We calculated the effective electron mass and minimum direct gap of 10 crystals that contain silver at the PBEsol level with ABINIT. The values are listed in the table below. The mean atomic mass is fixed by the chemical formula and is therefore not a result of the calculations.

```
crystal     structure  electron mass (mₑ)  minimum direct gap (eV)  mean atomic mass (u)
TaNbAg2O6          R3                0.60                    1.734                  58.6
AgAu3O2          R-3m                0.77                    1.065                 121.8
Ag5BrCl4         C2/m                0.24                    0.891                  76.1
NaTa2AgO6        Amm2                0.40                    2.260                  58.9
ScInAg2O4       P-3m1                0.38                    1.524                  54.9
LuAgS2           R-3m                0.57                    2.128                  86.7
AgCl        rock salt                0.25                    3.057                  71.7
LiAgCl2           R3m                0.39                    2.222                  46.4
Al2CuAgSe4        I-4                0.11                    0.898                  67.7
LiAgF2             Cm                0.74                    1.107                  38.2
```

We find no consistent trend linking the effective electron mass to the minimum direct gap among the entries listed. Of the crystals listed, 3 contain chlorine. Their effective electron mass averages 0.29 mₑ, whereas the remaining crystals average 0.51 mₑ. The values of effective electron mass span the interval between 0.11 mₑ, for Al2CuAgSe4, and 0.77 mₑ, for AgAu3O2. Whether each of these crystals can actually be prepared is not addressed by the calculations, and several exist only as theoretical structures.